Young's modulus and elastic constant C12 of crystals that contain tin, calculated values

For 8 crystals that contain tin, the Young's modulus and elastic constant C12 listed here were obtained from calculations with PBEsol, carried out in the unnamed code.

```
crystal        structure  Young's modulus (GPa)  C12 (GPa)
Th5Sn3          P6_3/mcm                  94.91         72
NiAg2Sn           P4/nmm                  85.56         88
Nb3SnPb2O9         P-3m1                 101.62        152
InAuSn      half-Heusler                  47.30         63
MgSn2Br6           P-31m                  29.18         26
YTiSn             P4/nmm                  97.35         85
MgSnO3               R-3                 199.37        123
MgSnSe3              R-3                  56.69         50
```

A tendency is apparent: the Young's modulus is mostly higher in those crystals where the elastic constant C12 is higher. The tendency does not hold for NiAg2Sn and Th5Sn3. With an elastic constant C12 of 88 GPa, NiAg2Sn lies above Th5Sn3 at 72 GPa, yet the Young's modulus of NiAg2Sn is lower, with 85.56 GPa against 94.91 GPa. The values of elastic constant C12 lie between 26 GPa, found for MgSn2Br6, and 152 GPa, found for Nb3SnPb2O9.